Here we list surface energy, density of states near the Fermi level and mean nearest-neighbour distance for 20 films with (111) faces. The calculations used r2SCAN and were run in VASP.

| crystal | crystal structure | film | surface energy (J/m²) | DOS within 0.2 eV of the Fermi level (states/eV per atom) | mean nearest-neighbour distance (Å) |
|---|---|---|---|---|---|
| Rb2SbCl6(111) | Fm-3m | 11.7 Å | 0.082 | 0.393 | 2.735 |
| SrCa3(111) | Cu3Au type | 6.4 Å | 0.454 | 1.474 | 3.859 |
| Sr(111) | bcc | 13.5 Å | 0.460 | 1.541 | 4.058 |
| YIn3(111) | Cu3Au type | 5.3 Å | 0.798 | 0.698 | 3.039 |
| ThTl3(111) | Cu3Au type | 5.5 Å | 0.806 | 0.995 | 3.119 |
| Th3Na(111) | Cu3Au type | 5.7 Å | 0.821 | 1.533 | 3.366 |
| Au(111) | fcc | 14.2 Å | 0.873 | 0.279 | 2.907 |
| Al(111) | fcc | 11.7 Å | 0.944 | 0.465 | 2.821 |
| LuGa3(111) | Cu3Au type | 12.0 Å | 0.988 | 0.325 | 2.875 |
| IrSi2(111) | fluorite | 6.6 Å | 1.058 | 0.476 | 2.405 |
| Al2Cu(111) | antifluorite | 6.6 Å | 1.390 | 0.534 | 2.441 |
| Ni2Si(111) | antifluorite | 6.1 Å | 1.495 | 0.297 | 2.237 |
| Pd(111) | fcc | 4.5 Å | 1.543 | 2.250 | 2.768 |
| Ni3Sn(111) | Cu3Au type | 8.5 Å | 1.546 | 1.249 | 2.529 |
| Ni3Ge(111) | Cu3Au type | 6.1 Å | 1.777 | 1.158 | 2.465 |
| Rh(111) | fcc | 6.6 Å | 2.223 | 1.590 | 2.642 |
| TiNi3(111) | Cu3Au type | 4.1 Å | 2.351 | 1.155 | 2.409 |
| Ru(111) | fcc | 6.5 Å | 2.409 | 0.929 | 2.609 |
| TaRu3(111) | Cu3Au type | 4.5 Å | 2.420 | 1.121 | 2.557 |
| Cr(111) | bcc | 6.5 Å | 3.844 | 1.277 | 2.297 |

In this table, the mean nearest-neighbour distance says little about the density of states near the Fermi level. Rb2SbCl6(111) and Pd(111) have nearly the same mean nearest-neighbour distance (2.735 Å and 2.768 Å). Their density of states near the Fermi level differs clearly: 0.393 states/eV per atom against 2.250 states/eV per atom.